# A table of minimum direct gaps for crystals that contain oxygen

Here we look at 9 crystals that contain oxygen. Their minimum direct gaps, as listed below, are results of calculations with GLLB-SC, performed in GPAW. The crystal structures used here had previously been relaxed with r2SCAN. The mean atomic mass is included for comparison. It is fixed by the formula and is not a computed result.

| crystal | structure | minimum direct gap (eV) | mean atomic mass (u) |
|---|---|---|---|
| Zr2HfTiO8 | P2 | 5.46 | 45 |
| TaVO5 | Pmm2 | 2.49 | 45 |
| Y3NbO7 | Cmmm | 5.07 | 43 |
| SiSn3O8 | C2/m | 3.53 | 43 |
| Nb2O5 | Pbam | 4.90 | 38 |
| SnSiO4 | Pc | 6.46 | 35 |
| ScOF | P2_1/c | 7.82 | 27 |
| BeO | P4_2/mnm | 10.95 | 13 |
| LiCNO | R3m | 8.24 | 12 |

Broadly speaking, the mean atomic mass decreases as the minimum direct gap increases in this set, so that a larger minimum direct gap generally means a lower mean atomic mass. The trend does not hold for Zr2HfTiO8 and SiSn3O8. Although the minimum direct gap of Zr2HfTiO8 is larger (5.46 eV compared with 3.53 eV), its mean atomic mass of 45 u is higher than the 43 u of SiSn3O8.